### Calculated lattice parameters a: crystals of the Cu3Au type that contain tin

Calculations with PBE in VASP 6.6.1 gave lattice parameters a for 8 crystals of the Cu3Au type that contain tin. The table collects the results. The mean atomic mass is taken from the formula, not from the calculations.

```
crystal  a (Å)  mean atomic mass (u)
SnTe3    4.884                125.38
SnSb3    4.808                121.00
Sn3Te    4.863                120.93
Sn3Br    4.838                109.01
Sn3As    4.677                107.76
Nb3Sn    4.229                 99.36
SnCl3    4.549                 56.27
Si3Sn    4.200                 50.74
```

The table shows a tendency. As the mean atomic mass grows, the lattice parameter a mostly grows as well. One exception is SnSb3. Its mean atomic mass of 121.00 u exceeds the 120.93 u of Sn3Te. Its lattice parameter a, 4.808 Å, is nevertheless smaller than the 4.863 Å of Sn3Te. At 4.884 Å, SnTe3 has the largest lattice parameter a in the table. At the other end stands Si3Sn, with 4.200 Å.